Given: the minimum optical phonon frequency, density, elastic constant C44 and elastic constant C11 of 9 crystals of the Cu3Au type, as calculated with r2SCAN in the unnamed plane-wave code.

<table>
<tr><th>crystal</th><th>min. optical phonon at Γ (cm⁻¹)</th><th>density (g/cm³)</th><th>C44 (GPa)</th><th>C11 (GPa)</th></tr>
<tr><td>Li3Cu</td><td>187.98</td><td>2.3</td><td>19.2</td><td>34</td></tr>
<tr><td>ThPb3</td><td>67.67</td><td>12.1</td><td>28.3</td><td>78</td></tr>
<tr><td>LaIn3</td><td>67.60</td><td>7.4</td><td>32.3</td><td>93</td></tr>
<tr><td>Sc3Tl</td><td>116.86</td><td>6.1</td><td>33.9</td><td>90</td></tr>
<tr><td>Cu3Au</td><td>119.87</td><td>12.4</td><td>74.8</td><td>202</td></tr>
<tr><td>NbPt3</td><td>101.28</td><td>17.9</td><td>83.0</td><td>362</td></tr>
<tr><td>AlMo3</td><td>153.66</td><td>8.5</td><td>93.1</td><td>196</td></tr>
<tr><td>NiMo3</td><td>185.69</td><td>10.1</td><td>139.1</td><td>297</td></tr>
<tr><td>TiPt3</td><td>100.18</td><td>17.4</td><td>146.9</td><td>374</td></tr>
</table>

- Crystals with a higher elastic constant C44 mostly have a higher elastic constant C11.
- Sc3Tl and LaIn3 go against it. Although the elastic constant C44 of Sc3Tl (33.9 GPa) is higher than that of LaIn3 (32.3 GPa), its elastic constant C11 (90 GPa) is lower than the 93 GPa of LaIn3.
- The elastic constant C11 ranges from 34 GPa for Li3Cu to 374 GPa for TiPt3.